**Volume per atom, maximum zone-centre phonon frequency without LO shift and minimum optical phonon frequency of crystals of space group I-4m2**

This entry collects volume per atom, maximum zone-centre phonon frequency without LO shift and minimum optical phonon frequency for 8 crystals of space group I-4m2. None of the values is measured: I calculated all of them in CP2K with LDA.

| crystal | volume per atom (Å³) | max. phonon at Γ, no LO shift (cm⁻¹) | min. optical phonon at Γ (cm⁻¹) |
|---|---|---|---|
| Si5Ge | 19.89 | 506 | 114 |
| GaIn2P3 | 23.09 | 351 | 63 |
| GaIn2As3 | 25.78 | 247 | 49 |
| Ge5Pb | 24.19 | 266 | 47 |
| GaIn2Sb3 | 31.71 | 206 | 39 |
| AlIn2Sb2N | 24.78 | 370 | 35 |
| GaIn2Bi3 | 34.54 | 180 | 26 |
| GeSb2Se4 | 25.03 | 141 | −118 |

Where one crystal has a larger volume per atom than another, its maximum zone-centre phonon frequency without LO shift is usually lower. The tendency does not hold for GaIn2Sb3 and GeSb2Se4: with 31.71 Å³ the volume per atom of GaIn2Sb3 is larger than the 25.03 Å³ of GeSb2Se4, while the maximum zone-centre phonon frequency without LO shift of GaIn2Sb3, 206 cm⁻¹, is higher than that of GeSb2Se4, 141 cm⁻¹. I compared the 4 crystals that contain gallium with the remainder. Their mean volume per atom is 28.78 Å³, that of the others 23.47 Å³. In the series GaIn2P3 23.09 Å³, GaIn2As3 25.78 Å³, GaIn2Sb3 31.71 Å³, GaIn2Bi3 34.54 Å³ a single element is replaced by the next one down its group each time, and each replacement raises the volume per atom. With volumes per atom of 24.78 Å³ and 25.03 Å³, AlIn2Sb2N and GeSb2Se4 are almost alike in this respect. Their maximum zone-centre phonon frequencies without LO shift, 370 cm⁻¹ and 141 cm⁻¹, are not. Imaginary frequencies are written here with a minus sign. When the table contains one, the structure is not stable in the form shown.